We run PET-OMat-S calculations in UPET 0.3.1 on 14 crystals of space group R3m and collect their formation energy and mean nearest-neighbour distance in the table below.

```
crystal	formation energy (eV/atom)	mean nearest-neighbour distance (Å)
TaNbCN	-0.824	2.20
ZrMoCN	-0.769	2.22
ScTaPd2Ge2	-0.554	2.60
Pt4Si3Ge	-0.471	2.51
AlGa3As2P2	-0.403	2.41
Cu3Pd3Sn2	-0.248	2.65
Ga4Sb3As	-0.169	2.61
GaIn4Sb3P2	-0.131	2.65
Ga3InBAs5	-0.087	2.39
Ga3Sb2As4P	-0.041	2.53
Ti3Ru7W3	0.009	2.59
CdRuP2	0.036	2.32
NiCuAgSn	0.039	2.61
MgPbSeC	0.551	2.35
```

Mean nearest-neighbour distance goes up and down with no clear relation to formation energy in these crystals. MgPbSeC has the highest formation energy in the table, 0.551 eV/atom, and TaNbCN has the lowest, −0.824 eV/atom.